The calculations used HSE06@PBE as implemented in GPAW. They were carried out for 17 crystals of four elements. The table gives the resulting minimum direct gaps. Before these calculations, all structures were relaxed with LDA. The mean atomic mass depends only on the formula. It is not an output of the calculations.

```
crystal       structure  mean atomic mass (u)  minimum direct gap (eV)
Cd6TeSe2S3           Cm                    88                    1.220
Cd6Te3SeS2           Cm                   100                    1.354
ZnAlInS4            I-4                    48                    3.402
Na2H2SeO             Pm                    24                    3.901
Ba3ZrHf2O9       P4/mmm                    67                    5.430
CaMgPt3O8           R3m                    60                    3.265
Ge4SN4O              Cm                    39                    4.235
Ba4Zr3SnO12       Im-3m                    57                    5.764
TaPb2BiO6         Fm-3m                    90                    1.683
SiSnCO6              P2                    28                    4.768
Al2GaInS6            Cm                    43                    3.293
Li3Zn2SbO6         C2/m                    31                    4.870
Li2ZrMoO6           R-3                    30                    4.257
NbInPb2O6        P4/mmm                    72                    3.277
Zn8Te2Se3S3        P3m1                    69                    1.283
Si2Ge3SnN8           Pm                    36                    3.882
Cs2Pb2Br3Cl3         Cm                   103                    2.119
```

Sorted by minimum direct gap, the table starts with Cd6TeSe2S3 at 1.220 eV. It ends with Ba4Zr3SnO12 at 5.764 eV. In most pairs of crystals, the one with the larger minimum direct gap has the lower mean atomic mass. An exception appears with Ba3ZrHf2O9 and Si2Ge3SnN8. With 5.430 eV, Ba3ZrHf2O9 has the larger minimum direct gap, while Si2Ge3SnN8 has 3.882 eV. The mean atomic mass of Ba3ZrHf2O9, 67 u, is higher than the 36 u of Si2Ge3SnN8. Taken together, the 3 crystals that contain tellurium average 1.286 eV in minimum direct gap. The remaining crystals average 3.868 eV.

These calculations do not show whether every crystal here can be made. Some of them exist only on paper.